The table below lists the surface energy, ionisation energy and electron affinity of 7 films that contain iodine, all calculated with r2SCAN in the unnamed plane-wave code.

```
crystal         crystal structure    film  surface energy (J/m²)  ionisation energy (eV)  electron affinity (eV)
CuI(110)              zinc blende  10.5 Å                   0.14                   4.814                    2.79
BiSb2I2Br(100)               P2_1   8.7 Å                   0.02                   5.516                    4.21
Li2HIO(001)                  Pnma  13.0 Å                   0.24                   6.051                    1.65
TlPbI3(110)                  Cmcm  13.1 Å                   0.18                   6.182                    3.49
CsIBr2(11-20)                R-3m   6.4 Å                   0.07                   6.443                    4.14
AgIO4(001)                 I4_1/a   5.8 Å                   0.27                   7.327                    6.30
NaIO4(001)                 I4_1/a   5.7 Å                   0.25                   8.642                    5.50
```

NaIO4(001) has the highest ionisation energy in the table, at 8.642 eV, and CuI(110) has the lowest ionisation energy, at 4.814 eV. Most crystals with a higher ionisation energy also show a larger electron affinity, but this holds as a tendency rather than a rule. The tendency does not hold for TlPbI3(110) and BiSb2I2Br(100). The ionisation energy of TlPbI3(110) is higher, 6.182 eV compared with 5.516 eV, but its electron affinity, 3.49 eV, is smaller than that of BiSb2I2Br(100), 4.21 eV. If we split the table into the 3 crystals that contain oxygen and the rest, the mean ionisation energy comes out at 7.340 eV and 5.739 eV respectively.